Calculated effective electron mass and volume per atom for crystals of space group Pmm2

For 11 crystals of space group Pmm2, effective electron mass and volume per atom were calculated with PBE using VASP. The results are listed below.

```json
[
  {"crystal": "CdHgPCl", "electron mass (mₑ)": 0.18, "volume per atom (Å³)": 29.5},
  {"crystal": "ZnCd3Se4", "electron mass (mₑ)": 0.06, "volume per atom (Å³)": 28.1},
  {"crystal": "Zn3CdTeSe3", "electron mass (mₑ)": 0.07, "volume per atom (Å³)": 26.5},
  {"crystal": "Al5GaSb2As4", "electron mass (mₑ)": 0.09, "volume per atom (Å³)": 25.6},
  {"crystal": "AlGaAsP", "electron mass (mₑ)": 0.14, "volume per atom (Å³)": 22.2},
  {"crystal": "Na3LiC4", "electron mass (mₑ)": 0.81, "volume per atom (Å³)": 16.7},
  {"crystal": "SrZr2SnO6", "electron mass (mₑ)": 0.80, "volume per atom (Å³)": 14.8},
  {"crystal": "ZrHfPb2O6", "electron mass (mₑ)": 0.33, "volume per atom (Å³)": 14.7},
  {"crystal": "CsRbNa4B2O6", "electron mass (mₑ)": 0.44, "volume per atom (Å³)": 14.7},
  {"crystal": "Sr2HfTiO6", "electron mass (mₑ)": 2.17, "volume per atom (Å³)": 13.4},
  {"crystal": "HfSn3O8", "electron mass (mₑ)": 0.22, "volume per atom (Å³)": 11.8}
]
```

Of all entries, CdHgPCl shows the largest volume per atom and HfSn3O8 the smallest: 29.5 Å³ against 11.8 Å³. In most pairs of crystals, the one with the larger effective electron mass has the smaller volume per atom.

The tendency does not hold for Na3LiC4 and HfSn3O8. With effective electron mass values of 0.81 mₑ and 0.22 mₑ, the volume per atom of Na3LiC4 is larger: 16.7 Å³ against 11.8 Å³. Of the crystals, 3 contain cadmium. Their volume per atom averages 28.0 Å³, against 16.7 Å³ for the remainder. Densities calculated with PBE are usually slightly too low, because the volumes come out slightly larger than measured. Some of these crystals exist only on paper. Calculations of this kind cannot show whether all of them can be made.